Using PET-OMAD-S within UPET, we calculated the maximum zone-centre phonon frequency without LO shift, density and minimum optical phonon frequency of 7 crystals that contain ruthenium. The results are collected in the table. The mean atomic mass requires no calculation and is obtained from the chemical formula.

```
crystal      structure  max. phonon at Γ, no LO shift (cm⁻¹)  density (g/cm³)  mean atomic mass (u)  min. optical phonon at Γ (cm⁻¹)
RuP4            P2_1/c                                 498.3            4.923                    45                              178
TiAlRu            Amm2                                 498.3            6.472                    59                              −46
Nb2Ru3MoSi3       Amm2                                 441.1            8.685                    74                               99
RuMoN2        P6_3/mmc                                 584.7            9.611                    56                               81
RuSn2           I4/mcm                                 234.4            9.773                   113                               79
Lu4Ag2AuRu        R-3m                                 127.7           12.318                   152                               52
TaPtRu2        Heusler                                 162.4           16.145                   145                              112
```

Among the crystals considered, RuMoN2 has the highest maximum zone-centre phonon frequency without LO shift (584.7 cm⁻¹), while Lu4Ag2AuRu has the lowest (127.7 cm⁻¹). Crystals with a higher mean atomic mass tend to have a lower maximum zone-centre phonon frequency without LO shift. A counterexample is given by RuMoN2 and RuP4. With a mean atomic mass of 56 u, RuMoN2 exceeds RuP4 (45 u) in this respect, but its maximum zone-centre phonon frequency without LO shift, 584.7 cm⁻¹, is higher than the 498.3 cm⁻¹ found for RuP4. Negative entries in the table of phonon frequencies correspond to imaginary frequencies. Their presence shows that the structure, as given, is unstable.